Computed values: gap between filled and empty levels, change in volume per atom and substitution energy of tin-doped crystals that contain germanium

The table lists the gap between filled and empty levels, change in volume per atom and substitution energy of 9 tin-doped crystals that contain germanium. All values were calculated with r2SCAN in the unnamed code.

| crystal | crystal structure | defect | gap between filled and empty levels (eV) | change in volume (%) | substitution energy (eV) |
|---|---|---|---|---|---|
| ZnAg2GeSe4 | I-4 | Sn-doped, cell of 40 atoms | 0.628 | 1.2 | -0.29 |
| CdGeAs2 | I-42d | Sn-doped, cell of 32 atoms | 0.064 | 1.5 | -0.11 |
| SiGe9 | I-4 | Sn-doped, cell of 40 atoms | 0.487 | 1.5 | 0.28 |
| Ge | P4_32_12 | Sn-doped, cell of 48 atoms | 0.637 | 0.9 | 0.37 |
| ZnGeSb2 | I-42d | Sn-doped, cell of 32 atoms | 0.000 | -0.1 | 0.55 |
| Mg2GeO4 | spinel | Sn-doped, cell of 56 atoms | 3.856 | 1.5 | 0.69 |
| GeSe2 | I-42d | Sn-doped, cell of 48 atoms | 1.426 | 0.0 | 1.18 |
| MgGeN2 | Pna2_1 | Sn-doped, cell of 32 atoms | 3.018 | 2.2 | 1.19 |
| ZnGeN2 | Pna2_1 | Sn-doped, cell of 32 atoms | 1.994 | 2.2 | 1.25 |

In most pairs of crystals, the one with the higher substitution energy also has the larger gap between filled and empty levels. Check Sn-doped ZnGeSb2 and Sn-doped ZnAg2GeSe4 for yourself. Sn-doped ZnGeSb2 has the higher substitution energy (0.55 eV, against -0.29 eV for Sn-doped ZnAg2GeSe4), yet its gap between filled and empty levels (0.000 eV) is smaller than that of Sn-doped ZnAg2GeSe4 (0.628 eV). With 1.18 eV and 1.19 eV, the substitution energy of Sn-doped GeSe2 and Sn-doped MgGeN2 is nearly the same. The gap between filled and empty levels of Sn-doped GeSe2 is 1.426 eV, that of Sn-doped MgGeN2 is 3.018 eV. The gap between filled and empty levels is largest for Sn-doped Mg2GeO4 and smallest for Sn-doped ZnGeSb2. The values are 3.856 eV and 0.000 eV. The defects considered are neutral. Energies use the pure elements as the source and sink of atoms.